**Table of volume per atom, band gap on the k-point mesh, lattice parameter c and maximum atomic spin moment for crystals of space group P4_2nm that contain fluorine**

For 10 crystals of space group P4_2nm that contain fluorine, volume per atom, band gap on the k-point mesh, lattice parameter c and maximum atomic spin moment were calculated with PBE+U in VASP 6.6.1 and are given in the table. Gaps under 0.1 eV are given as zero.

```
crystal   volume per atom (Å³)  gap on the k-point mesh (eV)   c (Å)  max. spin moment of an atom (μB)
MnCoHgF6                  14.4                          1.28  10.239                              4.69
LiMnPdF6                  12.5                          0.40   9.943                              4.59
FeCoAgF6                  13.7                          1.70   9.692                              4.39
FeCuPdF6                  13.2                          0.13   9.794                              4.35
GaTlFeF6                  15.3                          3.33   9.954                              3.79
LiZnCoF6                  11.3                          1.82   9.325                              3.27
NaZnCoF6                  12.6                          1.91   9.627                              3.26
CrCoCuF6                  12.4                          0.34   9.616                              3.12
NaCrCoF6                  12.6                          3.34   9.594                              2.94
LiScCoF6                  12.1                          3.60   9.464                              2.80
```

In lattice parameter c, the table spanned 9.325 Å (LiZnCoF6) to 10.239 Å (MnCoHgF6). In most pairs of crystals, the one with the larger volume per atom also had the larger lattice parameter c.

Against this tendency, FeCoAgF6 had a larger volume per atom than LiMnPdF6 (13.7 Å³ and 12.5 Å³) but a smaller lattice parameter c (9.692 Å and 9.943 Å). Averaged over the 7 crystals that contain cobalt, the lattice parameter c was 9.651 Å. For the rest it was 9.897 Å.